### Crystals of space group C2: calculated mean nearest-neighbour distance, effective electron mass and band gap

We calculated the mean nearest-neighbour distance, effective electron mass and band gap of 16 crystals of space group C2 with PBE in VASP 6.6.1. The table gives the values. The mean atomic mass was derived from the formula of each crystal rather than calculated.

```json
[
  {"crystal": "LiAlSiGeO6", "mean nearest-neighbour distance (Å)": 1.736, "mean atomic mass (u)": 23, "electron mass (mₑ)": 0.472, "band gap (eV)": 4.0},
  {"crystal": "Ge2CO6", "mean nearest-neighbour distance (Å)": 1.559, "mean atomic mass (u)": 28, "electron mass (mₑ)": 0.536, "band gap (eV)": 3.5},
  {"crystal": "MgSi2SnO7", "mean nearest-neighbour distance (Å)": 1.717, "mean atomic mass (u)": 28, "electron mass (mₑ)": 0.449, "band gap (eV)": 3.3},
  {"crystal": "Si3Ge3N8", "mean nearest-neighbour distance (Å)": 1.773, "mean atomic mass (u)": 30, "electron mass (mₑ)": 0.344, "band gap (eV)": 2.7},
  {"crystal": "In3B5N8", "mean nearest-neighbour distance (Å)": 1.590, "mean atomic mass (u)": 32, "electron mass (mₑ)": 0.396, "band gap (eV)": 2.1},
  {"crystal": "Zr3Si3N8", "mean nearest-neighbour distance (Å)": 1.810, "mean atomic mass (u)": 34, "electron mass (mₑ)": 0.731, "band gap (eV)": 1.6},
  {"crystal": "MgHfSi2O7", "mean nearest-neighbour distance (Å)": 1.717, "mean atomic mass (u)": 34, "electron mass (mₑ)": 0.636, "band gap (eV)": 4.8},
  {"crystal": "Sc2Al2GaInN6", "mean nearest-neighbour distance (Å)": 2.105, "mean atomic mass (u)": 34, "electron mass (mₑ)": 0.550, "band gap (eV)": 1.8},
  {"crystal": "LaTa2AlO8", "mean nearest-neighbour distance (Å)": 1.935, "mean atomic mass (u)": 55, "electron mass (mₑ)": 0.940, "band gap (eV)": 3.5},
  {"crystal": "Na2BiSbO4", "mean nearest-neighbour distance (Å)": 2.143, "mean atomic mass (u)": 55, "electron mass (mₑ)": 0.440, "band gap (eV)": 1.2},
  {"crystal": "GaAgSeS", "mean nearest-neighbour distance (Å)": 2.423, "mean atomic mass (u)": 72, "electron mass (mₑ)": 0.088, "band gap (eV)": 0.5},
  {"crystal": "K6TaNbSe16", "mean nearest-neighbour distance (Å)": 2.654, "mean atomic mass (u)": 74, "electron mass (mₑ)": 1.082, "band gap (eV)": 0.5},
  {"crystal": "RbAgBi2O4", "mean nearest-neighbour distance (Å)": 2.167, "mean atomic mass (u)": 84, "electron mass (mₑ)": 0.748, "band gap (eV)": 2.1},
  {"crystal": "Al3GaIn2Sb6", "mean nearest-neighbour distance (Å)": 2.722, "mean atomic mass (u)": 93, "electron mass (mₑ)": 0.025, "band gap (eV)": 0.3},
  {"crystal": "HfAg4SnPb2Se8", "mean nearest-neighbour distance (Å)": 2.647, "mean atomic mass (u)": 111, "electron mass (mₑ)": 0.605, "band gap (eV)": 0.7},
  {"crystal": "Cd4Sb6ICl", "mean nearest-neighbour distance (Å)": 2.807, "mean atomic mass (u)": 112, "electron mass (mₑ)": 0.262, "band gap (eV)": 0.8}
]
```

Crystals with a larger band gap mostly had a smaller mean nearest-neighbour distance. The tendency did not hold for LaTa2AlO8 and In3B5N8. Although the band gap of LaTa2AlO8 was larger (3.5 eV, compared with 2.1 eV), its mean nearest-neighbour distance came out larger (1.935 Å, compared with 1.590 Å). Among the crystals in the table, 7 contain oxygen. Their mean band gap came to 3.2 eV, while the remaining crystals averaged 1.2 eV.